Computed density and volume per atom for a set of crystals that contain oxygen

This section turns to 8 crystals that contain oxygen, whose density and volume per atom were computed with SevenNet-0 as implemented in SevenNet and are listed in the table that follows. The column of mean atomic masses stands apart from the rest, as these values follow from the formula rather than from the calculations.

<table>
<tr><th>crystal</th><th>structure</th><th>density (g/cm³)</th><th>volume per atom (Å³)</th><th>mean atomic mass (u)</th></tr>
<tr><td>Mg2SiO4</td><td>Pnma</td><td>3.12</td><td>10.713</td><td>20.1</td></tr>
<tr><td>Hf2SiGeO8</td><td>C2/m</td><td>7.55</td><td>10.739</td><td>48.8</td></tr>
<tr><td>Zr2HfGeO8</td><td>Pmm2</td><td>6.89</td><td>11.277</td><td>46.8</td></tr>
<tr><td>ZrHf2SnO8</td><td>Amm2</td><td>8.29</td><td>11.598</td><td>57.9</td></tr>
<tr><td>Sr2RuPbO6</td><td>P4/mmm</td><td>6.60</td><td>14.575</td><td>58.0</td></tr>
<tr><td>V4AgBiO12</td><td>P-1</td><td>4.24</td><td>15.511</td><td>39.6</td></tr>
<tr><td>LaInCu2O4</td><td>C2/m</td><td>5.66</td><td>16.305</td><td>55.6</td></tr>
<tr><td>Sn2CO6</td><td>C222</td><td>3.73</td><td>17.095</td><td>38.4</td></tr>
</table>

Within this set, Sn2CO6 has the largest volume per atom, at 17.095 Å³, whereas Mg2SiO4 has the smallest volume per atom, at 10.713 Å³. The density offers little guidance as to the volume per atom here, since the two show no clear connection across the table. The relation used here is that density equals mean atomic mass over volume per atom, with the result in g/cm³ obtained by multiplying by 1.6605 when mass is in u and volume in Å³. The mean volume per atom is 11.205 Å³ among the 3 crystals that contain hafnium and 14.840 Å³ among those that do not.